Calculations with HSE06@PBE in GPAW gave the minimum direct gaps of 18 crystals that contain aluminium. The table shows the results. All structures were first relaxed with PBE. The calculations here used those structures. The mean atomic mass is not a calculated result. It follows from the formula.

<table>
<tr><th>crystal</th><th>structure</th><th>mean atomic mass (u)</th><th>minimum direct gap (eV)</th></tr>
<tr><td>LuAlO3</td><td>R3c</td><td>49.99</td><td>6.980</td></tr>
<tr><td>MgZrAl2O6</td><td>R32</td><td>26.55</td><td>5.614</td></tr>
<tr><td>LiAlO2</td><td>P6_3/mmc</td><td>16.48</td><td>5.438</td></tr>
<tr><td>Al3BN4</td><td>P-43m</td><td>18.47</td><td>4.654</td></tr>
<tr><td>Al2GaN3</td><td>Immm</td><td>27.62</td><td>3.924</td></tr>
<tr><td>ZnAl6SnN8</td><td>Pm</td><td>28.63</td><td>3.602</td></tr>
<tr><td>AlGa2N3</td><td>P6_3mc</td><td>34.74</td><td>3.586</td></tr>
<tr><td>AlGa5N6</td><td>P31m</td><td>38.30</td><td>3.335</td></tr>
<tr><td>YAlGa4N6</td><td>Cm</td><td>39.90</td><td>3.296</td></tr>
<tr><td>Al2SnPbO6</td><td>Imm2</td><td>47.59</td><td>3.184</td></tr>
<tr><td>Al2InN3</td><td>Cm</td><td>35.13</td><td>2.902</td></tr>
<tr><td>AlGa3S6</td><td>Cm</td><td>42.85</td><td>2.052</td></tr>
<tr><td>Al3Ga2As3P2</td><td>Imm2</td><td>50.71</td><td>2.005</td></tr>
<tr><td>AlGa3In2P6</td><td>Cm</td><td>54.30</td><td>1.785</td></tr>
<tr><td>Al5GaSbP5</td><td>Cm</td><td>40.11</td><td>1.567</td></tr>
<tr><td>AlGa3As3P</td><td>Amm2</td><td>61.49</td><td>1.435</td></tr>
<tr><td>AlGa2As3</td><td>Cm</td><td>65.20</td><td>1.166</td></tr>
<tr><td>Al4Sb3As</td><td>Amm2</td><td>68.52</td><td>1.004</td></tr>
</table>

- LuAlO3 has the largest minimum direct gap in the table, 6.980 eV. Al4Sb3As has the smallest, 1.004 eV.
- There is an inverse trend between the mean atomic mass and the minimum direct gap. Crystals with a higher mean atomic mass mostly show a smaller minimum direct gap.
- LuAlO3 and AlGa2N3 break the pattern. The mean atomic mass is 49.99 u for LuAlO3 and 34.74 u for AlGa2N3. The minimum direct gap is 6.980 eV for LuAlO3 and 3.586 eV for AlGa2N3, so that of LuAlO3 is larger.
- LuAlO3 and Al3Ga2As3P2 match closely in mean atomic mass (49.99 u, 50.71 u). Yet the minimum direct gap of LuAlO3 is 6.980 eV, while that of Al3Ga2As3P2 is 2.005 eV.